Calculations with MACE-MPA-0 in MACE gave the change in volume per atom and distance to the site's neighbours listed here for 13 point defects in crystals that contain lead.

| crystal | crystal structure | defect | change in volume (%) | mean distance to neighbours (Å) |
|---|---|---|---|---|
| Si4PbC5 | R3m | N-doped, cell of 30 atoms | -0.409 | 1.79 |
| ZrTaPb2O6 | P4/mmm | 4.17% N | 0.187 | 1.96 |
| MgPbO3 | R3c | Ga-doped, cell of 40 atoms | 0.008 | 2.06 |
| BaHf2PbO6 | Pmm2 | 16.7% N | 1.588 | 2.18 |
| BaPbO3 | Imma | 8.33% N | 1.686 | 2.22 |
| CaPbF4 | R-3m | In-doped, −1% biaxial strain in the (0001) plane, cell of 24 atoms | -1.309 | 2.43 |
| Ba2PbO4 | I4/mmm | 25% F | 9.874 | 2.49 |
| Rh3Pb2Se2 | R-3m | As-doped, cell of 28 atoms | -1.102 | 2.64 |
| Pb5Se4S | Immm | 25% P | -3.161 | 2.96 |
| Pb2SeS | Pm | 25% As | -1.217 | 3.01 |
| PbSe | rock salt | 25% Ag | -8.182 | 3.03 |
| LaAgPb5 | P4/mmm | Hf-doped, cell of 28 atoms | -1.506 | 3.43 |
| SrYPb6 | Fm-3m | Ag-doped, cell of 32 atoms | -1.341 | 3.43 |

For the crystals that contain oxygen, 5 in all, the mean distance to the site's neighbours came to 2.18 Å. The others averaged 2.84 Å. Crystals with a larger distance to the site's neighbours mostly had a smaller change in volume per atom. This did not hold for Ba2PbO4 with 25% F and N-doped Si4PbC5. Ba2PbO4 with 25% F had a larger distance to the site's neighbours (2.49 Å, against 1.79 Å for N-doped Si4PbC5), and yet its change in volume per atom was larger: 9.874 % against -0.409 %.